Calculated change in volume per atom and distance to the site's neighbours of point defects in crystals that contain arsenic

For 12 point defects in crystals that contain arsenic, the change in volume per atom and distance to the site's neighbours were computed at the PBE level with the unnamed code. The results are collected in the table.

| crystal | crystal structure | defect | change in volume (%) | mean distance to neighbours (Å) |
|---|---|---|---|---|
| Mg3SbAs | Pmm2 | In-doped, cell of 30 atoms | 1.6 | 3.11 |
| GaIn3As4 | R3m | Te-doped, cell of 32 atoms | 2.5 | 2.86 |
| In2SbAs | P-4m2 | Sn-doped, cell of 32 atoms | 1.3 | 2.83 |
| SrPd2As2 | P4/mmm | 8.33% In | 2.8 | 2.76 |
| GaIn3As2P2 | R3m | Se-doped, cell of 32 atoms | 1.3 | 2.70 |
| GaIn2Sb2As | Cm | Al-doped, cell of 36 atoms | 0.0 | 2.65 |
| Ga2In2As3P | R3m | Sn-doped, cell of 32 atoms | 0.9 | 2.63 |
| Ga5As4P | R3m | Hg-doped, cell of 30 atoms | 1.3 | 2.59 |
| Tl3AsSe3 | R3m | Ge-doped, cell of 28 atoms | −1.6 | 2.59 |
| InAs | zinc blende | 3.7% Si | −0.6 | 2.47 |
| SrCu4As2 | R-3m | 7.14% S | 0.1 | 2.46 |
| GaInAsN | I2_12_12_1 | Al-doped, cell of 32 atoms | −1.9 | 2.22 |

- Where the change in volume per atom is larger, the distance to the site's neighbours is, as a rule, larger too.
- An exception is formed by Hg-doped Ga5As4P and Al-doped GaIn2Sb2As: the change in volume per atom of Hg-doped Ga5As4P (1.3 %) is larger than that of Al-doped GaIn2Sb2As (0.0 %), yet its distance to the site's neighbours (2.59 Å) is smaller than that of Al-doped GaIn2Sb2As (2.65 Å).
- The change in volume per atom ranges from −1.9 % for Al-doped GaInAsN to 2.8 % for SrPd2As2 with 8.33% In.